## Results for crystals of three elements: elastic constant C33 and elastic constant C12

The table below lists the elastic constant C33 and elastic constant C12 of 8 crystals of three elements, which I calculated with MACE-MPA-0 in MACE.

| crystal | structure | C33 (GPa) | C12 (GPa) |
|---|---|---|---|
| Co3Pt2Mo5 | P4/mmm | 479.48 | 173 |
| Al2Ga2Pd7 | P-6m2 | 198.45 | 152 |
| LiInPt2 | P4/mmm | 160.67 | 100 |
| Ni2AuSn | P4/mmm | 151.80 | 95 |
| CeLuO3 | P3m1 | 142.06 | 141 |
| Ga5As4P | R3m | 132.81 | 45 |
| SrCeO3 | P3m1 | 111.24 | 115 |
| Li2VSe2 | P-4m2 | 44.95 | 17 |

In general, the elastic constant C33 is higher where the elastic constant C12 is higher, though not in every case. The tendency does not hold for CeLuO3 and LiInPt2. The elastic constant C12 of CeLuO3 is higher (141 GPa, against 100 GPa for LiInPt2). Its elastic constant C33 is lower (142.06 GPa, against 160.67 GPa).